Young's modulus, elastic constant C11, transverse speed of sound and Fermi velocity for crystals of the Cu3Au type

Below are Young's modulus, elastic constant C11, transverse speed of sound and Fermi velocity of 6 crystals of the Cu3Au type, all computed with r2SCAN in VASP 6.6.1.

```
crystal  Young's modulus (GPa)  C11 (GPa)  transverse speed of sound (km/s)  mean Fermi velocity (×10⁵ m/s)
TaCd3                      138        162                               2.2                             5.6
TiAl3                      193        206                               4.8                             5.5
VRh3                       420        440                               3.9                             5.1
InPt3                      193        289                               2.0                             4.1
La3In                       48         59                               1.7                             2.9
ThPt3                      129        262                               1.6                             2.2
```

As Fermi velocity rises, transverse speed of sound mostly rises too. Against this tendency, the Fermi velocity of TaCd3 exceeds that of TiAl3 (5.6 ×10⁵ m/s against 5.5 ×10⁵ m/s), while its transverse speed of sound is lower: 2.2 km/s against 4.8 km/s. The highest Fermi velocity belongs to TaCd3 (5.6 ×10⁵ m/s), the lowest to ThPt3 (2.2 ×10⁵ m/s).